Consider 10 crystals of space group C2/m. For each of them, formation energy, mean nearest-neighbour distance and band gap were calculated with PBE, using VASP, and the results are collected in the table. Band gaps calculated with PBE are usually smaller than measured ones. These calculations say nothing about whether each crystal can be made, and some are known only on paper.

| crystal | formation energy (eV/atom) | mean nearest-neighbour distance (Å) | band gap (eV) |
|---|---|---|---|
| Zr5TiN6 | -1.7319 | 2.25 | 0.000 |
| Ga2InAg | 0.0279 | 2.96 | 0.000 |
| InAg3 | -0.0052 | 2.91 | 0.000 |
| Cu2Pd5 | -0.0560 | 2.67 | 0.000 |
| HfTiC2 | -0.9010 | 2.22 | 0.000 |
| LiAu7O4 | -0.1985 | 2.01 | 0.376 |
| Pb12TeSeS10 | -0.5222 | 3.01 | 0.412 |
| Mg2ZnCd3O6 | -1.5862 | 2.22 | 0.584 |
| ZrHfTi2O8 | -3.2262 | 2.00 | 2.058 |
| Si6GeSnO16 | -2.2949 | 1.81 | 3.132 |

Splitting the table helps. For the 4 crystals that contain oxygen, the mean band gap is 1.538 eV, and for the remaining ones it is 0.069 eV. Formation energy and band gap tend to move in opposite directions here, a higher formation energy mostly coming with a smaller band gap. LiAu7O4 runs against this trend. Its formation energy is higher than that of Zr5TiN6 (-0.1985 eV/atom against -1.7319 eV/atom), yet its band gap is larger (0.376 eV against 0.000 eV).